# Mean nearest-neighbour distance and formation energy of crystals of space group F-43m: calculated values

The table lists the calculated mean nearest-neighbour distance and formation energy of 19 crystals of space group F-43m. All values were obtained with MACE-MPA-0 in MACE 0.3.16.

```
crystal,mean nearest-neighbour distance (Å),formation energy (eV/atom)
RbCaHfNbO6,2.2013,-2.969
CsCaHfNbO6,2.2209,-2.877
RbLiTi4O8,2.0637,-2.744
BaSrTiPbO6,2.1857,-2.515
BaNaCeBiO6,2.3256,-2.299
In5CuO8,2.1504,-1.511
Cr4AlAgS8,2.3483,-0.719
GaMo4Se8,2.4685,-0.603
NbMnAlCo,2.5846,-0.354
TiNbRh4,2.6857,-0.295
MnGaAgPt,2.7294,-0.246
InCd2Pd,2.9559,-0.148
Be4GaRe,2.2657,-0.075
TiCrCo4,2.4826,-0.054
Mn2FeCo,2.4352,0.030
Cu2AuSb,2.8133,0.166
Ni2CuAg,2.5649,0.246
Zn4GaRe,2.5788,0.290
Ni2AuBi,2.8147,0.306
```

As a tendency, the crystals with the larger mean nearest-neighbour distances also have the higher formation energies. InCd2Pd and Zn4GaRe depart from this tendency. The mean nearest-neighbour distance of InCd2Pd is larger (2.9559 Å against 2.5788 Å), but its formation energy is lower (-0.148 eV/atom against 0.290 eV/atom). Of all entries, Ni2AuBi has the highest formation energy (0.306 eV/atom) and RbCaHfNbO6 the lowest formation energy (-2.969 eV/atom).